The table below lists the band gap and surface energy of 9 films that contain oxygen, all calculated with PBE in CP2K.

| crystal | crystal structure | film | band gap (eV) | surface energy (J/m²) |
|---|---|---|---|---|
| SrMoGeO6(11-20) | P312 | 7.7 Å | 1.3 | 0.7 |
| Li2NbBiO6(11-20) | R-3 | 10.5 Å | 0.8 | 0.9 |
| CeO2(111) | fluorite | 6.2 Å | 1.7 | 0.7 |
| RhO2(001) | rutile | 9.3 Å | 0.0 | 1.9 |
| MgGeO3(001) | C2/m | 11.5 Å | 1.2 | 1.4 |
| GeSnO4(100) | P-42_1m | 7.0 Å | 1.7 | 0.9 |
| TiO2(110) | P4_2/mnm | 13.0 Å | 2.0 | 0.4 |
| ZrTiO4(100) | C2/m | 10.3 Å | 2.0 | 1.0 |
| SiGeO4(010) | Cc | 4.4 Å | 4.1 | 0.4 |

By and large, the larger the band gap, the lower the surface energy. Not every pair fits. With a band gap of 2.0 eV, ZrTiO4(100) is ahead of SrMoGeO6(11-20) at 1.3 eV, but its surface energy of 1.0 J/m² is higher than the 0.7 J/m² of SrMoGeO6(11-20).